# Sheets that contain yttrium: work function and mean nearest-neighbour distance

Using PBE+D3(BJ) in GPAW, the work function and mean nearest-neighbour distance were calculated for 7 sheets that contain yttrium, and these values make up the table below.

| crystal | form | work function (eV) | mean nearest-neighbour distance (Å) |
|---|---|---|---|
| YNbSe4 | 2 layers | 5.710 | 2.626 |
| LaYTe6 | single layer | 4.869 | 3.128 |
| YCl | turned 180°, Cl over Cl | 4.770 | 2.759 |
| YTe3 | 2 layers | 4.729 | 3.094 |
| YScCl2 | single layer | 4.543 | 2.597 |
| YCBr | 2 layers | 4.542 | 2.173 |
| YCI | 2 layers | 4.356 | 2.245 |

At 5.710 eV, the work function of YNbSe4 is the largest in the table, whereas YCI has the smallest work function, with 4.356 eV. The work function and the mean nearest-neighbour distance appear to be linked, since a larger work function generally comes with a larger mean nearest-neighbour distance in this set. Not all crystals fit this pattern, as the case of YNbSe4 and YTe3 shows: the work function of YNbSe4 is larger (5.710 eV against 4.729 eV), while its mean nearest-neighbour distance is smaller (2.626 Å against 3.094 Å).